**Density, mean nearest-neighbour distance and bulk modulus across crystals that contain nitrogen**

Below are the density, mean nearest-neighbour distance and bulk modulus of 18 crystals that contain nitrogen, each calculated with SevenNet-0 using SevenNet 0.13.0.

```
crystal,structure,density (g/cm³),mean nearest-neighbour distance (Å),bulk modulus (GPa)
Ti2SN2,Cmc2_1,2.778,1.99,19.8
B2PN,R3m,3.164,1.69,249.0
AlN,wurtzite,3.204,1.90,193.9
Sc2AlN3,P-3m1,4.203,2.17,241.2
Sc5AlN6,C2/m,4.219,2.17,196.3
La2C2BrN4Cl,Pm,4.686,1.88,71.0
Y2Al2GaInN6,P1,4.992,2.00,142.5
Sc4InN5,Immm,5.151,2.25,189.1
YSc2In2N5,Cm,6.210,2.29,161.2
Zr4NbN5,Immm,7.250,2.27,276.2
Nb4Cr4CN3,Amm2,7.719,2.05,275.5
YIn7N8,Cmmm,7.860,2.35,154.6
Nb8CN7,P-3m1,8.046,2.20,306.6
HfNbN2,P-6m2,10.840,2.27,288.1
Hf2VCN2,P-3m1,11.156,2.21,286.0
TiTa2N3,Amm2,11.720,2.21,319.5
Ta6CN2,P312,15.125,2.17,280.7
TaW2CN2,Cm,15.271,2.18,330.6
```

Where the density is higher, the bulk modulus is usually higher too. YIn7N8 and B2PN do not fit the tendency. With 7.860 g/cm³ against 3.164 g/cm³, YIn7N8 has the higher density, while its bulk modulus of 154.6 GPa is lower than the 249.0 GPa of B2PN. The crystals that contain tantalum, 3 in number, average 14.039 g/cm³ in density, while the rest average 6.099 g/cm³.